The table lists the densities of states near the Fermi level of 7 crystals that contain ruthenium, calculated with LDA in FLEUR MaX-R8.1. All calculations used structures previously relaxed with r2SCAN. No calculation is involved in the mean atomic mass, which follows from the composition given by the formula.

<table>
<tr><th>crystal</th><th>structure</th><th>mean atomic mass (u)</th><th>DOS within 0.2 eV of the Fermi level (states/eV per atom)</th></tr>
<tr><td>Al4CuRu</td><td>C2/m</td><td>45</td><td>0.225</td></tr>
<tr><td>Al3NiCuRu</td><td>P3m1</td><td>51</td><td>0.511</td></tr>
<tr><td>IrRu5WMo</td><td>Amm2</td><td>122</td><td>0.860</td></tr>
<tr><td>TaRu2</td><td>P6_422</td><td>128</td><td>1.222</td></tr>
<tr><td>CoRu3</td><td>Pmm2</td><td>91</td><td>1.106</td></tr>
<tr><td>Al4Ni2IrRu</td><td>Pmm2</td><td>65</td><td>0.439</td></tr>
<tr><td>Al3Co2Ru</td><td>P4/mmm</td><td>50</td><td>0.435</td></tr>
</table>

No crystal in the table exceeds the density of states near the Fermi level of TaRu2, which is 1.222 states/eV per atom, and none falls below that of Al4CuRu, which is 0.225 states/eV per atom. In most of the table, where the density of states near the Fermi level is higher, the mean atomic mass is higher as well. Al3NiCuRu and Al4Ni2IrRu run against this tendency. Although the density of states near the Fermi level of Al3NiCuRu is higher, 0.511 states/eV per atom as against 0.439 states/eV per atom, its mean atomic mass (51 u) is lower than that of Al4Ni2IrRu (65 u). The 4 crystals that contain aluminium have a mean density of states near the Fermi level of 0.403 states/eV per atom. For the others the mean is 1.063 states/eV per atom.